Computed values of density of states near the Fermi level and surface energy for films that contain palladium

I used SIESTA 5.4.2 with PBE to calculate the density of states near the Fermi level and surface energy for 9 films that contain palladium. The table gives the values I obtained.

```
crystal         crystal structure    film  DOS within 0.2 eV of the Fermi level (states/eV per atom)  surface energy (J/m²)
Fe3Co2Pd(100)                Cmmm   4.0 Å                                                       0.87                    2.2
MnCo2Pd(110)                 P4mm   5.8 Å                                                       0.94                    2.1
PdPt(100)                    C2/m   9.1 Å                                                       2.19                    1.6
YAlPd(10-10)                P-62m   6.2 Å                                                       0.63                    1.4
Mg2PdPt(010)                 C2/m   9.0 Å                                                       0.42                    1.2
Pd2BC2(110)                I4/mmm   6.1 Å                                                       0.47                    1.0
In3Pd2(0001)                P-3m1  11.3 Å                                                       0.53                    0.9
PdSe2(110)                   Pa-3   8.8 Å                                                       0.57                    0.6
PdPt3Bi8(0001)                R-3   3.9 Å                                                       0.25                    0.4
```

At the top of the range for density of states near the Fermi level is PdPt(100) with 2.19 states/eV per atom, and at the bottom is PdPt3Bi8(0001) with 0.25 states/eV per atom. There is a rough trend in the table. The crystals with a higher surface energy usually also have a higher density of states near the Fermi level. For Mg2PdPt(010) and PdSe2(110), the relation is reversed. The surface energy of Mg2PdPt(010) is higher (1.2 J/m² against 0.6 J/m²), but its density of states near the Fermi level is lower (0.42 states/eV per atom against 0.57 states/eV per atom).